For 7 oxygen vacancies the table gives gap between filled and empty levels and defect formation energy, each value calculated at the PBEsol level with Quantum ESPRESSO 7.5.

```
crystal,crystal structure,defect,gap between filled and empty levels (eV),defect formation energy (eV)
Al2SiO5,P-1,"O vacancy (site 3 of 10), cell of 31 atoms",4.0,6.0
SiGeO4,P2_1,"O vacancy (site 2 of 4), cell of 23 atoms",3.9,3.1
Ca3SiO5,R3m,"O vacancy (site 2 of 9), cell of 26 atoms",2.4,5.8
Mg4Zn3O7,Cm,"O vacancy (site 1 of 7), cell of 27 atoms",1.8,4.5
Mg5ZnO6,Cmmm,"O vacancy (site 2 of 4), cell of 23 atoms",1.6,6.8
Mg4HfTiO8,P222_1,"O vacancy (site 1 of 4), cell of 27 atoms",0.8,6.5
MnSnO4,P2/m,"O vacancy (3-fold site), cell of 23 atoms",0.2,3.2
```

The O vacancy in Al2SiO5 comes out with the largest gap between filled and empty levels in the table, 4.0 eV, while the O vacancy in MnSnO4 has the smallest, 0.2 eV. In this table the defect formation energy and the gap between filled and empty levels don't show any clear relation to each other. The mean gap between filled and empty levels is 3.4 eV for the 3 crystals that contain silicon and 1.1 eV for all the rest. Here the defects carry no charge, and their energies assume atoms are exchanged with the pure elements.